This table covers 12 point defects in crystals that contain silver. It gives their distance to the site's neighbours and change in volume per atom, calculated with PBE. The program was SIESTA.

```json
[
  {"crystal": "SrAg5", "crystal structure": "P6/mmm", "defect": "16.7% K", "mean distance to neighbours (Å)": 3.601, "change in volume (%)": 0.19},
  {"crystal": "Ag3Sn", "crystal structure": "Pmmn", "defect": "25% In", "mean distance to neighbours (Å)": 3.026, "change in volume (%)": -0.65},
  {"crystal": "Cu3Ag3Sn2", "crystal structure": "Pmm2", "defect": "16.7% Au", "mean distance to neighbours (Å)": 2.941, "change in volume (%)": 0.14},
  {"crystal": "Ag", "crystal structure": "fcc", "defect": "12.5% Li", "mean distance to neighbours (Å)": 2.906, "change in volume (%)": -1.85},
  {"crystal": "BaAgAs", "crystal structure": "P6_3/mmc", "defect": "Si-doped, cell of 24 atoms", "mean distance to neighbours (Å)": 2.573, "change in volume (%)": 0.11},
  {"crystal": "InAg3", "crystal structure": "P-6m2", "defect": "3.7% Au", "mean distance to neighbours (Å)": 3.012, "change in volume (%)": -0.30},
  {"crystal": "Ag2F", "crystal structure": "CdI2 type", "defect": "12.5% Na", "mean distance to neighbours (Å)": 2.181, "change in volume (%)": 1.49},
  {"crystal": "NaAgH2O2", "crystal structure": "P2_12_12", "defect": "Hg-doped, cell of 36 atoms", "mean distance to neighbours (Å)": 2.472, "change in volume (%)": -1.72},
  {"crystal": "CsAgF3", "crystal structure": "I4/mcm", "defect": "8.33% O", "mean distance to neighbours (Å)": 2.071, "change in volume (%)": 0.82},
  {"crystal": "Na2Ag2TeSe", "crystal structure": "P4mm", "defect": "Br-doped, cell of 24 atoms", "mean distance to neighbours (Å)": 3.239, "change in volume (%)": 3.42},
  {"crystal": "KAg2SbS4", "crystal structure": "I-42m", "defect": "Cd-doped, cell of 32 atoms", "mean distance to neighbours (Å)": 2.622, "change in volume (%)": 1.17},
  {"crystal": "LiAg3", "crystal structure": "P6_3/mmc", "defect": "16.7% Cu", "mean distance to neighbours (Å)": 2.856, "change in volume (%)": -0.94}
]
```

In this table the distance to the site's neighbours and the change in volume per atom show no clear relation. The distance to the site's neighbours is largest for SrAg5 with 16.7% K, 3.601 Å, and smallest for CsAgF3 with 8.33% O, 2.071 Å.